The minimum direct gaps shown in the table for 11 crystals that contain gallium are not measured but computed, using HSEsol as implemented in VASP. The structures used here were not relaxed with the same method but had been relaxed beforehand with PBE. Mean atomic mass is included for comparison, but it comes from the formula and not from the calculations.

```
crystal            minimum direct gap (eV)  mean atomic mass (u)
GaCuSe2 (I-42d)                       1.03                    73
AlGa3InAs5 (Imm2)                     0.92                    73
Al2GaSbAs2 (P3m1)                     0.58                    66
Ga2AsP (P2_13)                        0.32                    61
AlGa2BiN4 (Pm)                        1.53                    54
Ga2PN (P-4m2)                         0.26                    46
GaN (NiAs type)                       2.58                    42
GaN (rock salt)                       3.66                    42
AlGa2N3 (P-3m1)                       3.72                    35
AlGa3O6 (R3)                          4.86                    33
Al2GaN3 (P-3m1)                       3.99                    28
```

The minimum direct gap ranges from 0.26 eV for Ga2PN up to 4.86 eV for AlGa3O6, so these two crystals mark the smallest and the largest minimum direct gap in the table. The table suggests that the mean atomic mass runs against the minimum direct gap, so that a larger minimum direct gap generally goes along with a lower mean atomic mass. GaCuSe2 and Ga2PN run against this tendency. GaCuSe2 has the larger minimum direct gap (1.03 eV against 0.26 eV), while its mean atomic mass of 73 u is higher than the 46 u of Ga2PN. Averaged over the 3 crystals that contain arsenic, the minimum direct gap comes to 0.61 eV. The remaining crystals give a mean of 2.70 eV. Calculations of this kind do not show whether all of these crystals can actually be made, and some of them exist only on paper.